## Table of surface energy, mean nearest-neighbour distance and minimum direct gap for films with (101) faces

9 films with (101) faces were calculated with PBE in GPAW. The table gives their surface energy, mean nearest-neighbour distance and minimum direct gap.

```
crystal        crystal structure    film  surface energy (J/m²)  mean nearest-neighbour distance (Å)  minimum direct gap (eV)
HfO2(101)               P4_2/nmc  11.9 Å                  1.101                                 2.08                      4.3
NaGaSe2(101)              I4/mcm   4.9 Å                  0.140                                 2.59                      2.0
Bi2SeO2(101)              I4/mmm   7.5 Å                  0.321                                 2.32                      1.9
KInTe2(101)               I4/mcm  11.4 Å                  0.284                                 2.98                      1.4
In2CdSe4(101)              I-42m   5.3 Å                  0.382                                 2.53                      1.3
ZnIn2Se4(101)              I-42m  15.7 Å                  0.412                                 2.51                      0.9
Cu2HgI4(101)               I-42m  16.7 Å                  0.061                                 2.63                      0.9
Bi2TeO2(101)              I4/mmm  11.5 Å                  0.359                                 2.42                      0.7
Cu2GeO4(101)               I-42m   4.1 Å                  0.473                                 1.81                      0.2
```

No clear relation between mean nearest-neighbour distance and minimum direct gap appears in this table. The minimum direct gap ranges from 0.2 eV for Cu2GeO4(101) to 4.3 eV for HfO2(101).